Crystals that contain copper: volume per atom and Debye temperature

MACE-MPA-0 calculations in MACE 0.3.16 gave the volume per atom and Debye temperature listed here for 13 crystals that contain copper.

```
crystal      structure  volume per atom (Å³)  elastic Debye temperature (K)
CuHgTeS          P-4m2                 26.08                         124.34
FeCuSe2           P3m1                 21.42                         175.48
Cu2AuPdSn2        I4mm                 18.07                         195.86
Ga2Cu2Te3S          Pc                 25.95                         227.46
CdCu7O8           P3m1                 12.14                         232.17
CdCu5O6             Cm                 12.29                         280.00
Cu6RhIr          P-6m2                 12.65                         301.70
Cu5W            P6_322                 12.65                         310.46
Mg3CdCu8         P-4m2                 14.63                         333.12
Cu3Pd       Cu3Au type                 12.92                         344.39
CoNiCu2           P4mm                 11.46                         420.22
Co2Ni2Cu          R-3m                 11.10                         480.11
AlGaCu2O4        P-3m1                 10.86                         514.09
```

On the whole, the Debye temperature is lower where the volume per atom is larger. Compare Mg3CdCu8 and CdCu7O8: the volume per atom of Mg3CdCu8 is larger (14.63 Å³ against 12.14 Å³), but its Debye temperature is higher (333.12 K against 232.17 K). Cu3Pd and CdCu5O6 are another exception: Cu3Pd has the larger volume per atom (12.92 Å³ against 12.29 Å³), but its Debye temperature is higher (344.39 K against 280.00 K). Of all entries, AlGaCu2O4 has the highest Debye temperature (514.09 K) and CuHgTeS the lowest Debye temperature (124.34 K).